**Point defects in crystals that contain silicon, computed maximum gap near the Fermi level and distance to the site's neighbours**

The table below lists the maximum gap near the Fermi level and distance to the site's neighbours of 13 point defects in crystals that contain silicon, calculated with PBE in GPAW.

```
crystal  crystal structure                                                              defect  max. gap near the Fermi level (eV)  mean distance to neighbours (Å)
Si3N4                I-43d                                                            16.7% Al                                 3.8                            1.853
Si3GeO8               Cmmm                                                             12.5% N                                 1.9                            1.848
SiSnC2                P3m1                                          Sb-doped, cell of 32 atoms                                 1.4                            2.101
SiC            zinc blende                                           P-doped, cell of 32 atoms                                 1.4                            1.833
HfSiC2                 R3m                  7.14% P, +2.25% biaxial strain in the (0001) plane                                 0.7                            2.392
VCoSi         half-Heusler                                          As-doped, cell of 24 atoms                                 0.6                            2.369
SiPbC2                 R3m  Sb-doped, −1% biaxial strain in the (0001) plane, cell of 28 atoms                                 0.6                            2.129
SiGe           zinc blende                                                             3.7% Ga                                 0.5                            2.454
Si7Ge5                  Cm                                          Ga-doped, cell of 24 atoms                                 0.4                            2.431
Si5Ge7                P3m1                                           B-doped, cell of 36 atoms                                 0.4                            2.156
Si5Ge                P-3m1                                          As-doped, cell of 48 atoms                                 0.3                            2.449
Si5Ge3                  Cm                                                            16.7% Al                                 0.3                            2.458
Si3Ge                P-3m1                                          Sn-doped, cell of 32 atoms                                 0.3                            2.538
```

Sn-doped Si3Ge shows the largest distance to the site's neighbours, 2.538 Å, whereas P-doped SiC shows the smallest, 1.833 Å. On the whole, the maximum gap near the Fermi level is smaller where the distance to the site's neighbours is larger, though the tendency is not strict.

The tendency does not hold for Si3N4 with 16.7% Al and P-doped SiC. Although the distance to the site's neighbours of Si3N4 with 16.7% Al is larger (1.853 Å, compared with 1.833 Å), its maximum gap near the Fermi level of 3.8 eV is larger than the 1.4 eV of P-doped SiC. For Si3N4 with 16.7% Al and Si3GeO8 with 12.5% N the distance to the site's neighbours is 1.853 Å and 1.848 Å, nearly equal, whereas the maximum gap near the Fermi level is clearly different, 3.8 eV and 1.9 eV.